# Table of Debye temperature, longitudinal speed of sound, effective hole mass and band gap for crystals that contain oxygen

This entry gives Debye temperature, longitudinal speed of sound, effective hole mass and band gap for 13 crystals that contain oxygen. The values come from PBEsol calculations in VASP.

| crystal | structure | elastic Debye temperature (K) | longitudinal speed of sound (km/s) | hole mass (mₑ) | band gap (eV) |
|---|---|---|---|---|---|
| NaReO4 | I4_1/a | 217.8 | 2.9 | 3.108 | 3.50 |
| SiSnC2O8 | Imm2 | 466.6 | 6.4 | 2.536 | 2.23 |
| AsNO | I2_12_12_1 | 342.1 | 4.3 | 2.135 | 2.06 |
| SnSiO4 | Pnc2 | 605.4 | 7.5 | 1.905 | 2.39 |
| HfSn3O8 | Immm | 502.6 | 6.5 | 1.561 | 1.67 |
| InBO3 | R-3c | 550.5 | 6.9 | 1.538 | 2.85 |
| CsKTl2O2 | P-1 | 144.1 | 2.3 | 1.508 | 1.25 |
| KAgO2 | P2_1/c | 320.6 | 4.5 | 1.465 | 0.54 |
| SrCaMg2O8 | P-1 | 475.9 | 6.6 | 1.354 | 2.92 |
| Gd2O3 | P-3m1 | 330.4 | 4.9 | 1.014 | 3.00 |
| CaZn2CdO4 | Amm2 | 265.0 | 5.1 | 0.587 | 0.80 |
| Sr4Sb2O | I4/mmm | 266.0 | 4.2 | 0.257 | 0.86 |
| Cs2Sn2O3 | R-3m | 210.6 | 3.1 | 0.197 | 0.84 |

SnSiO4 has the highest Debye temperature in the table, 605.4 K. CsKTl2O2 has the lowest Debye temperature, 144.1 K. A higher longitudinal speed of sound mostly goes with a higher Debye temperature in this table. Compare CaZn2CdO4 with AsNO. CaZn2CdO4 has the higher longitudinal speed of sound (5.1 km/s against 4.3 km/s), but its Debye temperature is lower (265.0 K against 342.1 K).

Not every crystal here is known to be makeable. Some are only hypothetical.